**Crystals with the bcc structure: calculated volume per atom and Fermi velocity**

For this exercise we took 11 crystals with the bcc structure and calculated their volume per atom and Fermi velocity with PBEsol, using VASP. The results are in the table.

| crystal | volume per atom (Å³) | mean Fermi velocity (×10⁵ m/s) |
|---|---|---|
| Co | 10.526 | 3.151 |
| Cu | 11.392 | 10.891 |
| Rh | 13.905 | 3.409 |
| Au | 17.008 | 14.073 |
| As | 18.126 | 14.977 |
| Zr | 21.819 | 4.214 |
| Sb | 25.814 | 14.711 |
| Pb | 29.951 | 13.390 |
| Sr | 51.226 | 2.897 |
| Rb | 86.024 | 7.349 |
| Cs | 108.434 | 5.363 |

In this set of crystals, the Fermi velocity told us little about the volume per atom. We saw no clear pattern between them. Looking down the volume per atom column, we found the largest value for Cs (108.434 Å³) and the smallest for Co (10.526 Å³).